# Band gaps across crystals of space group Fdd2

I ran HSE06@PBE calculations in GPAW 26.7.0 for 8 crystals of space group Fdd2, and the table collects the resulting band gaps. The atomic positions and cell shapes were taken from a prior PBEsol relaxation. The mean atomic mass column comes from the chemical formula alone, not from the calculations.

| crystal | mean atomic mass (u) | band gap (eV) |
|---|---|---|
| NaLiH4N2 | 7.7 | 3.603 |
| P2O5 | 20.3 | 7.604 |
| ZrSiN2F2 | 30.9 | 4.534 |
| As2O5 | 32.8 | 4.032 |
| ZrP2S6 | 38.4 | 3.194 |
| Sr3P4 | 55.3 | 1.497 |
| Sr3As4 | 80.4 | 1.089 |
| Cs2Te | 131.1 | 2.674 |

At the top end of the band gap column sits P2O5 with 7.604 eV. At the bottom end sits Sr3As4 with 1.089 eV. In most cases, a crystal whose mean atomic mass is higher has a band gap that is smaller. ZrSiN2F2 and NaLiH4N2 are a case where the trend breaks. Although ZrSiN2F2 has the higher mean atomic mass, at 30.9 u versus 7.7 u, its band gap is larger, at 4.534 eV versus 3.603 eV.